Calculated formation energy, elastic constant C11, Poisson's ratio and elastic constant C13: crystals that contain nitrogen

Let me start with what is in the table: 11 crystals that contain nitrogen and their formation energy, elastic constant C11, Poisson's ratio and elastic constant C13, each value from a UPET calculation with PET-MAD-S 1.6+D3(BJ).

```
crystal            formation energy (eV/atom)  C11 (GPa)  Poisson's ratio  C13 (GPa)
ZnGeN2 (R3m)                          -0.2317      311.9           0.2706       75.2
Al2InP2N (P3m1)                       -0.3898      130.9           0.3183       62.6
Si3Ge3N8 (R3)                         -0.7227      463.1           0.2712      118.8
Al3GaIn2N6 (P31m)                     -0.9347      320.6           0.2842      103.4
SiBPN4 (R3)                           -1.0097      450.5           0.3100      105.8
Hf3Si3N8 (R3)                         -1.4021      260.1           0.2727       89.2
Sc2Al2GaN5 (R-3m)                     -1.5520      490.4           0.2096       88.1
Y2ScInN4 (I-4m2)                      -1.5833      330.1           0.2316      108.8
Y2ScInN4 (R3m)                        -1.5948      330.2           0.2365       83.2
YScN2 (P4/nmm)                        -2.1298      343.4           0.1664       65.3
YSc4N5 (I4/m)                         -2.2190      401.0           0.1698       78.6
```

If we look down the formation energy column, ZnGeN2 has the highest formation energy, -0.2317 eV/atom, while YSc4N5 has the lowest formation energy, -2.2190 eV/atom. As a rough rule in this table, a higher formation energy goes along with a higher Poisson's ratio, with some exceptions.

Take ZnGeN2 and SiBPN4, though. The formation energy of ZnGeN2 is higher, -0.2317 eV/atom to -1.0097 eV/atom, but its Poisson's ratio, at 0.2706, is lower than the 0.3100 of SiBPN4. Next, Sc2Al2GaN5 and Y2ScInN4 (R3m) give us one more exception. Even though Sc2Al2GaN5 has the higher formation energy (-1.5520 eV/atom, compared with -1.5948 eV/atom for Y2ScInN4 (R3m)), the Poisson's ratio of Sc2Al2GaN5 is lower, at 0.2096 against 0.2365.